**Calculated mean nearest-neighbour distance, density and density of states near the Fermi level of crystals that contain manganese**

In a series of VASP calculations with PBEsol, the mean nearest-neighbour distance, density and density of states near the Fermi level were determined for 8 crystals that contain manganese, and the table summarizes the outcome. The column giving the mean atomic mass is determined by the formula of each crystal rather than by the calculations.

| crystal | structure | mean nearest-neighbour distance (Å) | density (g/cm³) | mean atomic mass (u) | DOS within 0.2 eV of the Fermi level (states/eV per atom) |
|---|---|---|---|---|---|
| Sr2MnS4 | I4/mmm | 2.484 | 3.9 | 51.2 | 0.4 |
| CaMnSn | P4/nmm | 2.881 | 5.0 | 71.2 | 0.8 |
| MnSi2 | I4/mcm | 2.388 | 5.0 | 37.0 | 0.6 |
| EuScMn4P4 | P2/m | 2.334 | 5.8 | 54.1 | 0.8 |
| MnCoN2 | R3m | 1.784 | 6.3 | 35.5 | 0.8 |
| TiMn2Ga5 | I4/mmm | 2.564 | 7.6 | 63.3 | 0.4 |
| MnNi2 | I4/mmm | 2.425 | 9.3 | 57.4 | 1.5 |
| MnRu3Ge4 | R3 | 2.442 | 9.7 | 81.1 | 0.7 |

A general tendency emerges from the data, in that a larger mean nearest-neighbour distance is usually found in crystals with a higher mean atomic mass. Not all crystals follow the trend, as MnNi2 and Sr2MnS4 show. The mean atomic mass is higher for MnNi2 (57.4 u versus 51.2 u), but the mean nearest-neighbour distance of MnNi2, 2.425 Å, is smaller than that of Sr2MnS4, 2.484 Å. Another exception is found when MnRu3Ge4 is compared with TiMn2Ga5. With 81.1 u against 63.3 u, MnRu3Ge4 has the higher mean atomic mass of the two, yet its mean nearest-neighbour distance is smaller, namely 2.442 Å as opposed to 2.564 Å for TiMn2Ga5. The calculated mean nearest-neighbour distance reaches its largest value for CaMnSn, namely 2.881 Å, and its smallest for MnCoN2, namely 1.784 Å.